**Computed density and volume per atom of crystals of space group Cmme**

For 12 crystals of space group Cmme, the table gives the density and volume per atom. The values come from calculations with PBE, carried out in VASP 6.6.1.

```
crystal,density (g/cm³),volume per atom (Å³)
SnBi2Te4,6.888,36.06
InAuS,6.071,31.35
Ba2ClOF,4.204,27.26
SrAl3Ga,3.545,22.32
InAuO,8.408,21.58
InAgO,6.380,20.71
InCuO,5.734,18.76
TiW,11.634,16.54
TaNbGa6,8.946,16.06
PdRuOs4,18.029,14.87
WMoSi4,7.960,13.63
CoRu,10.270,12.94
```

The volume per atom and the density broadly run in opposite directions. One exception is SnBi2Te4. Its volume per atom of 36.06 Å³ exceeds the 22.32 Å³ of SrAl3Ga, but its density (6.888 g/cm³) is higher than that of SrAl3Ga (3.545 g/cm³).

Of the two crystals, SnBi2Te4 has the larger volume per atom. It is nonetheless the denser one. The reason is the mean atomic mass, which is 149.6 u for SnBi2Te4 and 47.7 u for SrAl3Ga. The heavier atoms more than offset the extra volume. The comparison of TiW and WMoSi4 likewise runs against the tendency. TiW has a volume per atom of 16.54 Å³, which is larger than the 13.63 Å³ of WMoSi4. Its density of 11.634 g/cm³ is nevertheless higher than the 7.960 g/cm³ of WMoSi4. The higher density of TiW compared with WMoSi4 comes from its heavier atoms. Their mean mass is 115.9 u, against 65.4 u for WMoSi4. This outweighs the larger volume per atom of TiW. The series InCuO 18.76 Å³, InAgO 20.71 Å³, InAuO 21.58 Å³ replaces one element by its heavier homologues. Each replacement raises the volume per atom.